For 10 crystals of space group I4/mmm, bulk modulus, Young's modulus and elastic constant C33 were computed. The method was PBEsol, and the program was CP2K 2026.2. The table shows the results.

```json
[
  {"crystal": "Bi2SeO2", "bulk modulus (GPa)": 83.07, "Young's modulus (GPa)": 91, "C33 (GPa)": 121.8},
  {"crystal": "Ba2HfSe2S2", "bulk modulus (GPa)": 57.56, "Young's modulus (GPa)": 78, "C33 (GPa)": 102.2},
  {"crystal": "Si", "bulk modulus (GPa)": 82.98, "Young's modulus (GPa)": 118, "C33 (GPa)": 184.9},
  {"crystal": "Sr4Sb2O", "bulk modulus (GPa)": 43.61, "Young's modulus (GPa)": 72, "C33 (GPa)": 78.3},
  {"crystal": "Li3Cl2F", "bulk modulus (GPa)": 32.60, "Young's modulus (GPa)": 57, "C33 (GPa)": 49.6},
  {"crystal": "SnPb4Se5", "bulk modulus (GPa)": 51.31, "Young's modulus (GPa)": 74, "C33 (GPa)": 133.1},
  {"crystal": "LiHf2", "bulk modulus (GPa)": 45.88, "Young's modulus (GPa)": 74, "C33 (GPa)": 34.6},
  {"crystal": "Cs5Sr2Bi3", "bulk modulus (GPa)": 13.00, "Young's modulus (GPa)": 19, "C33 (GPa)": 20.6},
  {"crystal": "Al2Ru", "bulk modulus (GPa)": 173.41, "Young's modulus (GPa)": 305, "C33 (GPa)": 277.0},
  {"crystal": "K5Sr2Bi3", "bulk modulus (GPa)": 15.13, "Young's modulus (GPa)": 23, "C33 (GPa)": 22.8}
]
```

The bulk modulus is highest for Al2Ru (173.41 GPa) and lowest for Cs5Sr2Bi3 (13.00 GPa). Sorted by Young's modulus, the crystals show a mostly rising bulk modulus. A crystal with a higher Young's modulus usually has a higher bulk modulus. Si and Bi2SeO2 break the trend. The Young's modulus is higher for Si (118 GPa) than for Bi2SeO2 (91 GPa). The bulk modulus is lower for Si (82.98 GPa) than for Bi2SeO2 (83.07 GPa). The mean bulk modulus is 23.91 GPa for the 3 crystals that contain strontium. It is 75.26 GPa for the rest.